# Computed mean nearest-neighbour distance, electron affinity and surface energy for a set of films with (101) faces

This memo collects calculated mean nearest-neighbour distance, electron affinity and surface energy for 10 films with (101) faces. The calculations were run with PBEsol in GPAW.

<table>
<tr><th>crystal</th><th>crystal structure</th><th>film</th><th>mean nearest-neighbour distance (Å)</th><th>electron affinity (eV)</th><th>surface energy (J/m²)</th></tr>
<tr><td>Ca4SiGe(101)</td><td>P4/mmm</td><td>12.3 Å</td><td>3.072</td><td>2.2</td><td>0.536</td></tr>
<tr><td>BaSrCl4(101)</td><td>P4/mmm</td><td>4.1 Å</td><td>3.035</td><td>2.0</td><td>0.211</td></tr>
<tr><td>KInTe2(101)</td><td>I4/mcm</td><td>11.1 Å</td><td>2.936</td><td>3.6</td><td>0.365</td></tr>
<tr><td>InTlSe2(101)</td><td>I4/mcm</td><td>7.8 Å</td><td>2.680</td><td>3.7</td><td>0.474</td></tr>
<tr><td>BaZn2P2(101)</td><td>I4/mmm</td><td>11.4 Å</td><td>2.570</td><td>4.2</td><td>0.741</td></tr>
<tr><td>SrNi2As2(101)</td><td>I4/mmm</td><td>3.8 Å</td><td>2.405</td><td>4.6</td><td>0.882</td></tr>
<tr><td>SrCaF4(101)</td><td>P4/mmm</td><td>12.9 Å</td><td>2.380</td><td>1.3</td><td>0.375</td></tr>
<tr><td>PtS(101)</td><td>P4_2/mmc</td><td>12.1 Å</td><td>2.275</td><td>4.9</td><td>0.900</td></tr>
<tr><td>ZnGa2S4(101)</td><td>I-42m</td><td>4.7 Å</td><td>2.208</td><td>4.3</td><td>0.628</td></tr>
<tr><td>SiO2(101)</td><td>rutile</td><td>6.8 Å</td><td>1.665</td><td>2.7</td><td>2.112</td></tr>
</table>

The highest surface energy in the table belongs to SiO2(101) (2.112 J/m²), and the lowest belongs to BaSrCl4(101) (0.211 J/m²). In most cases, a higher surface energy goes together with a smaller mean nearest-neighbour distance. One exception: Ca4SiGe(101) has a higher surface energy than KInTe2(101) (0.536 J/m² against 0.365 J/m²), while the mean nearest-neighbour distance of Ca4SiGe(101) is larger (3.072 Å against 2.936 Å).